All values in the table come from PET-OMat-S calculations in UPET 0.3.1, and they cover the change in volume per atom and distance to the site's neighbours of 14 point defects in crystals that contain ruthenium.

\begin{tabular}{lrrrr}
\hline
crystal & crystal structure & defect & change in volume (\%) & mean distance to neighbours (Å) \\
\hline
Ru5Mo & P-6m2 & 20\% Co & -3.0 & 2.637 \\
RuO2 & Pa-3 & 12.5\% Bi & 6.5 & 2.287 \\
Co2NiRuSi8 & P4/mmm & Cu-doped, cell of 24 atoms & 0.9 & 2.421 \\
Ta2NbRu9 & Cmmm & 5.56\% Pt & 0.3 & 2.779 \\
Al4NiIr2Ru & R-3m & 3.57\% Fe & 0.0 & 2.598 \\
InRu & CsCl type & Sc-doped, cell of 32 atoms & -0.1 & 2.830 \\
LuRu2Si2 & I4/mmm & Ni-doped, cell of 25 atoms & -0.5 & 2.420 \\
Al4Co3Ni2Ru3 & P2/m & 11.1\% Pd & 1.2 & 2.545 \\
Fe2PtRu & P4/mmm & Mn-doped, cell of 32 atoms & -5.6 & 2.604 \\
RhRu5 & Pmm2 & 5\% Pt & 0.5 & 2.716 \\
SrRu2O6 & P-31m & Ir-doped, cell of 27 atoms & 0.5 & 1.973 \\
RuB2 & Pmmn & Fe-doped, cell of 24 atoms & -1.9 & 2.131 \\
Al6Cu2Ru & P-3m1 & Mn-doped, cell of 36 atoms & 0.5 & 2.526 \\
Ba2ZrRuO6 & P4/mmm & Cs-doped, cell of 40 atoms & 0.3 & 3.023 \\
\hline
\end{tabular}

RuO2 with 12.5% Bi has the largest change in volume per atom in the table, at 6.5 %, and Mn-doped Fe2PtRu the smallest, at -5.6 %. As far as this table goes, knowing the distance to the site's neighbours tells you little about the change in volume per atom. For Al4NiIr2Ru with 3.57% Fe and Mn-doped Fe2PtRu, a similar distance to the site's neighbours (2.598 Å, 2.604 Å) goes with a clearly different change in volume per atom (0.0 %, -5.6 %). Taking the 3 crystals that contain oxygen, the mean change in volume per atom is 2.4 %, against -0.7 % for the rest.